Below are the density and mean nearest-neighbour distance of 15 crystals of space group P2/m. The values come from PBEsol calculations done in GPAW 26.7.0, not from measurement. Keep in mind that the mean atomic mass comes from the formula alone, not from the calculations.

\begin{tabular}{lrrr}
\hline
crystal & density (g/cm³) & mean nearest-neighbour distance (Å) & mean atomic mass (u) \\
\hline
ReW3 & 19.9 & 2.71 & 184 \\
BiSb & 8.5 & 2.96 & 165 \\
Ag3PtSn4 & 9.5 & 2.75 & 124 \\
TaNb4Ru5 & 11.4 & 2.63 & 106 \\
MgInTe2I & 5.4 & 2.86 & 104 \\
Ge2Sn4Te3Se3 & 6.4 & 2.97 & 103 \\
Zn2AgPd & 9.8 & 2.66 & 86 \\
Ge2Sn4Se3S3 & 5.7 & 2.83 & 79 \\
Sn6SeS5 & 5.5 & 2.87 & 79 \\
MnGaSe2Br & 5.1 & 2.55 & 73 \\
HfNb2MoN4 & 10.1 & 2.20 & 65 \\
Si5Ge & 2.9 & 2.36 & 36 \\
TiNbV2O8 & 4.9 & 1.94 & 31 \\
NaMgHCl2 & 2.2 & 2.35 & 24 \\
TiSi3O8 & 4.2 & 1.81 & 22 \\
\hline
\end{tabular}

The mean nearest-neighbour distance and the mean atomic mass broadly follow each other in this table: where one is larger, the other is mostly higher. Compare Ge2Sn4Te3Se3 and ReW3: Ge2Sn4Te3Se3 has a larger mean nearest-neighbour distance, 2.97 Å against 2.71 Å, and still its mean atomic mass of 103 u is lower than the 184 u of ReW3.